This table covers 7 crystals of space group P4/mmm that contain germanium. It shows the density and mean nearest-neighbour distance of each. The values were computed with PET-OMAD-S, using UPET 0.3.1.

| crystal | density (g/cm³) | mean nearest-neighbour distance (Å) |
|---|---|---|
| K2GeSnCl6 | 2.650 | 2.8206 |
| AlGeAsSe | 5.413 | 2.6577 |
| PtGe3TeSe3 | 7.704 | 2.7276 |
| Mg4GeSn | 3.404 | 2.8110 |
| AlRu2Ge | 9.510 | 2.5769 |
| Ni6SiGe | 8.838 | 2.4459 |
| Si2GeSn | 5.232 | 2.6958 |

Crystals with a larger mean nearest-neighbour distance mostly have a lower density. This is a tendency, not a strict rule. An exception: PtGe3TeSe3 has a mean nearest-neighbour distance of 2.7276 Å, above the 2.6577 Å of AlGeAsSe. Its density, 7.704 g/cm³, is higher than the 5.413 g/cm³ of AlGeAsSe. AlRu2Ge has the highest density in the table, at 9.510 g/cm³. K2GeSnCl6 has the lowest, at 2.650 g/cm³.